**Germanium-doped crystals: maximum gap near the Fermi level, change in volume per atom and distance to the site's neighbours**

Here we compare maximum gap near the Fermi level, change in volume per atom and distance to the site's neighbours for 7 germanium-doped crystals. The values come from calculations with PBEsol, run in GPAW.

```
crystal	crystal structure	defect	max. gap near the Fermi level (eV)	change in volume (%)	mean distance to neighbours (Å)
SiSn	zinc blende	Ge-doped, cell of 32 atoms	0.3	-1.35	2.4464
MgZnAl4S8	F-43m	Ge-doped, cell of 28 atoms	0.7	0.97	2.5062
LiAlH4	P-43m	Ge-doped, cell of 48 atoms	3.5	0.79	1.5590
Na3BiSe4	I-43m	Ge-doped, cell of 32 atoms	1.0	-2.34	2.3790
Pb6SeS5	P2/m	Ge-doped, cell of 24 atoms	0.2	-1.31	2.8389
AlF3	Cmcm	Ge-doped, cell of 24 atoms	3.7	3.00	1.9687
Si3SnC4	P3m1	Ge-doped, cell of 32 atoms	1.0	0.87	1.9968
```

Ge-doped AlF3 has the largest maximum gap near the Fermi level in the table, at 3.7 eV. Ge-doped Pb6SeS5 has the smallest maximum gap near the Fermi level, at 0.2 eV. Look at maximum gap near the Fermi level and distance to the site's neighbours side by side. A larger maximum gap near the Fermi level usually comes with a smaller distance to the site's neighbours.

Not every crystal fits. Ge-doped MgZnAl4S8 has a larger maximum gap near the Fermi level than Ge-doped SiSn (0.7 eV against 0.3 eV), but a larger distance to the site's neighbours (2.5062 Å against 2.4464 Å). A mean maximum gap near the Fermi level of 2.6 eV holds for the 3 crystals that contain aluminium. The remaining crystals average 0.6 eV.